For 6 crystals of space group P6/mmm, the volume per atom and density were calculated with RPBE+D4 using VASP, and the values are given below. The mean atomic mass in the table is not a result of the calculations but follows from the formula.

| crystal | mean atomic mass (u) | volume per atom (Å³) | density (g/cm³) |
|---|---|---|---|
| TiB2 | 23 | 8.1 | 4.7 |
| MgB2 | 15 | 9.2 | 2.8 |
| HfB2 | 67 | 9.6 | 11.5 |
| ZrB2 | 38 | 9.9 | 6.3 |
| Si | 28 | 14.0 | 3.3 |
| TlBi2 | 207 | 30.9 | 11.1 |

Where the density is higher, the mean atomic mass is mostly higher too. This tendency is not followed by TiB2 and Si. Although TiB2 has the higher density (4.7 g/cm³, compared with 3.3 g/cm³ for Si), its mean atomic mass of 23 u is lower than the 28 u of Si.

That Si is less dense than TiB2 despite its heavier atoms follows from the space they occupy. The volume per atom is 14.0 Å³ in Si and 8.1 Å³ in TiB2, and since density is mean atomic mass over volume per atom, the larger volume of Si decides the comparison. A steady rise of the density is found down the group in the series TiB2 4.7 g/cm³, ZrB2 6.3 g/cm³, HfB2 11.5 g/cm³.